**Calculated minimum direct gap and ionisation energy for films with (11-20) faces**

So what's in the table: 16 films with (11-20) faces, with minimum direct gap and ionisation energy for each, worked out using HSE06 in VASP 6.6.1. The structures themselves were relaxed beforehand with PBEsol.

| crystal | crystal structure | film | minimum direct gap (eV) | ionisation energy (eV) |
|---|---|---|---|---|
| PbS(11-20) | NiAs type | 12.2 Å | 1.3 | 4.641 |
| ScInN2(11-20) | – | 8 Å, N at the surface | 0.9 | 4.432 |
| SrMg2Bi2(11-20) | P-3m1 | 9.6 Å | 1.2 | 4.299 |
| Mg3Hg2SeS4(11-20) | R3m | 4.1 Å | 3.0 | 6.377 |
| Si(11-20) | P6_3/mmc | 7.6 Å, H-capped | 2.7 | 5.351 |
| AlGaSbAs(11-20) | P3m1 | 8.4 Å | 1.9 | 5.452 |
| SnPb2Se3(11-20) | P-3m1 | 4.3 Å | 2.0 | 4.988 |
| SnPbSeS(11-20) | R3m | 4.2 Å | 2.0 | 5.079 |
| CdTe(11-20) | wurtzite | 4.6 Å | 3.1 | 6.028 |
| ScAgS2(11-20) | R3m | 7.4 Å | 2.8 | 6.266 |
| Al3GaSb4(11-20) | R3m | 8.7 Å | 1.7 | 5.191 |
| KSn2AsBr2(11-20) | P-6m2 | 4.2 Å | 2.0 | 4.821 |
| SnC(11-20) | wurtzite | 5.3 Å, H-capped | 4.1 | 5.559 |
| ZnHgTeSe(11-20) | P3m1 | 8.6 Å | 1.9 | 5.936 |
| InAlSb2(11-20) | R3m | 6.7 Å | 0.8 | 5.120 |
| MgZnHgTe3(11-20) | P3m1 | 11.2 Å | 2.0 | 5.683 |

- The highest ionisation energy in the table belongs to Mg3Hg2SeS4(11-20), at 6.377 eV, and the lowest to SrMg2Bi2(11-20), at 4.299 eV.
- Roughly speaking, crystals with a higher ionisation energy tend to have a larger minimum direct gap too.
- One exception is Al3GaSb4(11-20) against KSn2AsBr2(11-20): Al3GaSb4(11-20) has the higher ionisation energy (5.191 eV versus 4.821 eV), but its minimum direct gap is smaller, 1.7 eV versus 2.0 eV.
- Take the 3 crystals that contain mercury: mean ionisation energy 5.999 eV. The others: mean ionisation energy 5.171 eV.